# Table of effective electron mass, ionisation energy and electron affinity: sheets that contain selenium

The effective electron mass, ionisation energy and electron affinity of 7 sheets that contain selenium were computed in GPAW 26.7.0 at the r2SCAN level and are listed here.

```
crystal        electron mass (mₑ)  ionisation energy (eV)  electron affinity (eV)
AlGa3In4Se2S6               0.255                    6.40                    4.03
Zr2PtSe2S4                  0.841                    6.38                    4.97
GaIn3Se3S                   0.227                    6.16                    4.57
BiSbSe3                     0.139                    5.80                    4.91
W2MoSe2S4                   0.394                    5.80                    4.06
Pd2Pt2TeSe4S3               1.286                    5.62                    4.09
GeBiSbSe4                   0.134                    5.55                    4.74
```

Of all entries, AlGa3In4Se2S6 reaches the highest ionisation energy (6.40 eV) and GeBiSbSe4 the lowest (5.55 eV). In this table, the ionisation energy and the effective electron mass show no clear relation. AlGa3In4Se2S6 and Zr2PtSe2S4 have nearly the same ionisation energy, 6.40 eV and 6.38 eV, but clearly different effective electron masses: 0.255 mₑ and 0.841 mₑ.